Minimum optical phonon frequency, net spin moment per atom and band gap of crystals that contain gadolinium

Below are the calculated minimum optical phonon frequency, net spin moment per atom and band gap of 8 crystals that contain gadolinium. The calculations used PBE as implemented in VASP 6.6.1. The mean atomic mass depends only on the formula of a crystal and is therefore not part of the calculated results.

```
crystal,structure,mean atomic mass (u),min. optical phonon at Γ (cm⁻¹),net moment per atom (μB),band gap (eV)
GdPd2P2,I4/mmm,86,61.9,1.39,0.000
GdNiSb,half-Heusler,113,151.4,2.33,0.271
KGdSeO,R3m,73,86.8,1.75,1.216
Gd2O3,P-3m1,72,96.6,2.80,2.943
GdScO3,P3m1,50,130.8,1.40,3.159
NaGdO2,I4_1/amd,53,71.8,1.75,3.165
GdLuO3,P3m1,76,97.5,1.40,3.219
GdTaO4,P2/c,67,97.0,1.17,3.340
```

In minimum optical phonon frequency, the table spans from GdPd2P2, at 61.9 cm⁻¹, up to GdNiSb, at 151.4 cm⁻¹. In this table, minimum optical phonon frequency and band gap show no clear relation to each other.

As is common for PBE, the calculated band gaps are usually below the measured values.